This table collects the calculated surface energy and maximum atomic spin moment of 7 films with (001) faces that contain iron. All values come from PBEsol calculations carried out in VASP.

```
crystal        crystal structure   film  surface energy (J/m²)  max. spin moment of an atom (μB)
FeTe2(001)                  Pnnm  3.8 Å                   0.95                              1.45
FeSi(001)                  P2_13  4.4 Å                   2.55                              1.87
Fe2C(001)                   Pnnm  5.6 Å                   2.96                              2.11
Mn2Fe3(001)                 Fmmm  9.9 Å                   2.95                              2.22
FeRu(001)                  Fd-3m  7.3 Å                   3.01                              2.44
MnFe2Co2(001)               C2/m  4.4 Å                   2.92                              2.63
Fe(001)                      bcc  7.2 Å                   2.98                              2.89
```

At 2.89 μB, the maximum atomic spin moment of Fe(001) is the largest in the table. The maximum atomic spin moment of FeTe2(001), at 1.45 μB, is the smallest. Crystals with a larger maximum atomic spin moment tend to have a higher surface energy as well. MnFe2Co2(001) is an exception: its maximum atomic spin moment is larger than that of Fe2C(001) (2.63 μB against 2.11 μB), yet its surface energy is lower (2.92 J/m² against 2.96 J/m²).